The following table contains calculated Poisson's ratio, transverse speed of sound and mean nearest-neighbour distance for 14 crystals that contain manganese. The calculations used MEAM as implemented in LAMMPS. The calculations do not indicate which of these crystals can actually be made, and certain of them have been described only in theory.

| crystal | Poisson's ratio | transverse speed of sound (km/s) | mean nearest-neighbour distance (Å) |
|---|---|---|---|
| MnFe2 (Fmmm) | 0.3009 | 3.09 | 2.4800 |
| MnFeNi6 (P4/mmm) | 0.3051 | 3.09 | 2.5082 |
| MnCoNi6 (C2/m) | 0.3111 | 3.06 | 2.4939 |
| MnFeCo3Ni3 (P-4m2) | 0.3175 | 3.03 | 2.5046 |
| Mn2FeCo3Ni6 (Pmm2) | 0.3187 | 3.02 | 2.5099 |
| Mn2FeCo2Ni7 (Pm) | 0.3157 | 3.02 | 2.4998 |
| MnCo2Ni (Pmm2) | 0.3273 | 2.93 | 2.4794 |
| MnFeNi2 (Pmmm) | 0.3238 | 2.91 | 2.5268 |
| Mn2Co3Ni3 (P-4m2) | 0.3253 | 2.91 | 2.5131 |
| MnCo3 (C2/m) | 0.3292 | 2.90 | 2.4993 |
| MnFeNi2 (C2/m) | 0.3338 | 2.82 | 2.5265 |
| MnFe2Co2 (Fmm2) | 0.3489 | 2.78 | 2.4392 |
| Mn2CoNi (Pmmm) | 0.3403 | 2.75 | 2.5264 |
| Mn2Fe3Co3 (Pmma) | 0.3499 | 2.70 | 2.4372 |

Of the crystals listed, Mn2Fe3Co3 has the highest Poisson's ratio (0.3499) and MnFe2 the lowest (0.3009). Where the transverse speed of sound is higher, the Poisson's ratio is mostly lower. MnCo2Ni and MnFeNi2 (Pmmm) are one exception. MnCo2Ni has the higher transverse speed of sound of the two, 2.93 km/s compared with 2.91 km/s, while its Poisson's ratio, 0.3273, is higher than that of MnFeNi2 (Pmmm), 0.3238.